Lattice parameter a and electronic permittivity of crystals of space group Im-3m

For 15 crystals of space group Im-3m, the lattice parameter a and electronic permittivity listed here come from calculations with PBEsol, carried out in VASP 6.6.1. The mean atomic mass does not come from the calculations at all but simply from the composition in the formula.

```
crystal    a (Å)  mean atomic mass (u)  electronic relative permittivity
Cs4I3Br   8.9148                 124.0                               3.4
Cs3RbI4   8.9585                 124.0                               3.5
Cs4I3Cl   8.8629                 118.5                               3.3
Cs4IBr3   8.6519                 112.3                               3.3
Cs4Br3Cl  8.4153                 100.9                               3.1
Cs3RbBr4  8.4248                 100.5                               3.1
Cs4ICl3   8.4349                  95.6                               3.1
Cs4BrCl3  8.2406                  89.7                               3.0
Cs3RbCl4  8.0673                  78.2                               2.9
Rb4Br3Cl  8.0663                  77.1                               2.9
K4I3Cl    8.2751                  71.6                               3.2
Cs3RbF4   7.0859                  70.0                               2.6
CsRb3Cl4  7.8869                  66.4                               2.8
K4Br3Cl   7.7845                  53.9                               2.9
K4BrCl3   7.5889                  42.8                               2.8
```

There is a general trend linking the two properties. Crystals whose lattice parameter a is larger mostly have an electronic permittivity that is higher too. Not every crystal follows suit. Although Cs3RbBr4 exceeds K4I3Cl in lattice parameter a, with 8.4248 Å against 8.2751 Å, its electronic permittivity of 3.1 is lower than that of K4I3Cl, which is 3.2.

Of all the crystals listed, Cs3RbI4 has the highest electronic permittivity, namely 3.5, and Cs3RbF4 the lowest, namely 2.6. Averaged over the 6 crystals that contain iodine, the electronic permittivity comes to 3.3. The remaining crystals average 2.9.